Below are 13 crystals with the rock-salt structure. For each one, SIESTA 5.4.2 calculations at the WC level give the elastic constant C44 and Debye temperature shown.

\begin{tabular}{lrr}
\hline
crystal & C44 (GPa) & elastic Debye temperature (K) \\
\hline
CsH & 6.4 & 159 \\
RbH & 6.3 & 188 \\
PbS & 18.8 & 229 \\
ZnTe & 23.2 & 251 \\
SnO & 42.7 & 281 \\
KH & 10.1 & 317 \\
LaS & 24.3 & 318 \\
ZnO & 66.1 & 466 \\
NaH & 23.3 & 516 \\
ZrC & 158.2 & 711 \\
GaN & 222.7 & 745 \\
NbC & 172.0 & 770 \\
LiH & 50.9 & 1216 \\
\hline
\end{tabular}

LiH has the highest Debye temperature in the table, 1216 K, and CsH has the lowest, 159 K. You can see a tendency for the elastic constant C44 to be higher where the Debye temperature is higher. KH and ZnTe go against the tendency. The Debye temperature of KH is higher (317 K, compared with 251 K), and still its elastic constant C44 is lower: 10.1 GPa compared with 23.2 GPa. NaH likewise departs from the pattern when you set it beside SnO. Its Debye temperature is higher (516 K versus 281 K), but its elastic constant C44 is lower, with 23.3 GPa against 42.7 GPa. The series LiH 1216 K, NaH 516 K, KH 317 K, RbH 188 K, CsH 159 K replaces one element by the next one down its group. The Debye temperature drops at each step.